### Work function and density of states near the Fermi level across films that contain boron

This table brings together 16 films that contain boron and reports their work function and density of states near the Fermi level, which we compute with PBEsol in GPAW.

\begin{tabular}{lrrrr}
\hline
crystal & crystal structure & film & work function (eV) & DOS within 0.2 eV of the Fermi level (states/eV per atom) \\
\hline
Y5Hf2B14(11-20) & – & 12 Å, Hf at the surface & 4.16 & 0.454 \\
Lu2ZrB6(11-20) & – & 10 Å, Zr at the surface & 3.87 & 0.428 \\
Zr2TiB6(10-11) & – & 13 Å, Ti at the surface & 4.74 & 0.246 \\
AlNi3B2(001) & – & 9 Å, Al at the surface & 4.09 & 0.429 \\
NbB2(11-20) & – & 9 Å, Nb at the surface & 4.74 & 0.315 \\
LaB6(110) & Pm-3m & 5.8 Å & 4.96 & 0.462 \\
YB2C2(101) & P4/mbm & 10.2 Å & 3.52 & 0.211 \\
FeCoB(110) & Fmmm & 3.5 Å & 4.51 & 0.823 \\
W2B(101) & I4/mcm & 3.6 Å & 4.14 & 0.728 \\
RuB2(100) & Pmmn & 7.1 Å & 4.98 & 0.291 \\
FeNiB(010) & Ima2 & 7.5 Å & 4.05 & 0.794 \\
Lu2ScB6(11-20) & – & 10 Å, Sc at the surface & 3.76 & 0.458 \\
CoNiB2(100) & P2\_1/m & 3.7 Å & 5.20 & 0.867 \\
Mg3Al2B10(10-11) & – & 11 Å, Al at the surface & 4.43 & 0.245 \\
TaNiB2(001) & – & 8 Å, Ni at the surface & 4.95 & 0.541 \\
HfVB2(100) & Pmn2\_1 & 9.2 Å & 3.88 & 0.568 \\
\hline
\end{tabular}

The density of states near the Fermi level varies from crystal to crystal without any evident link to the work function. For Y5Hf2B14(11-20) the work function is 4.16 eV and for W2B(101) it is 4.14 eV, almost the same, but the density of states near the Fermi level reaches 0.454 states/eV per atom and 0.728 states/eV per atom respectively.